Point defects in crystals that contain lithium: maximum gap near the Fermi level and maximum atomic spin moment

With PBE0 in VASP, the maximum gap near the Fermi level and maximum atomic spin moment were calculated for 9 point defects in crystals that contain lithium. The table collects the results. These calculations start from structures that had already been relaxed with PBEsol.

```
crystal      crystal structure                                      defect  max. gap near the Fermi level (eV)  max. spin moment of an atom (μB)
LiO                   P6_3/mmc  Li vacancy (site 1 of 2), cell of 31 atoms                                 4.4                              0.07
SrLi3GaTe4               P-43m                  Hg-doped, cell of 36 atoms                                 1.5                              0.07
Li2O              antifluorite                Li vacancy, cell of 47 atoms                                 6.7                              0.10
Na3Li3CdBr8               C2/m  Li vacancy (site 2 of 2), cell of 29 atoms                                 4.5                              0.11
Li3BS3                    Pnma  Li vacancy (site 2 of 2), cell of 27 atoms                                 3.3                              0.24
LiAlS2                     R3m                  Pb-doped, cell of 28 atoms                                 1.8                              0.29
Li4AgF5                   C2/m  Li vacancy (5-fold site), cell of 29 atoms                                 4.0                              0.30
Li2H2SeO5                 P2_1                                    12.5% Hg                                 2.7                              0.47
LiI                   wurtzite                   S-doped, cell of 36 atoms                                 4.0                              0.48
```

No clear connection between maximum gap near the Fermi level and maximum atomic spin moment can be seen in these data. Of all entries, the Li vacancy in Li2O has the largest maximum gap near the Fermi level (6.7 eV) and Hg-doped SrLi3GaTe4 the smallest (1.5 eV). Of the entries, 3 contain oxygen. Their mean maximum gap near the Fermi level is 4.6 eV, while the remaining crystals average 3.2 eV.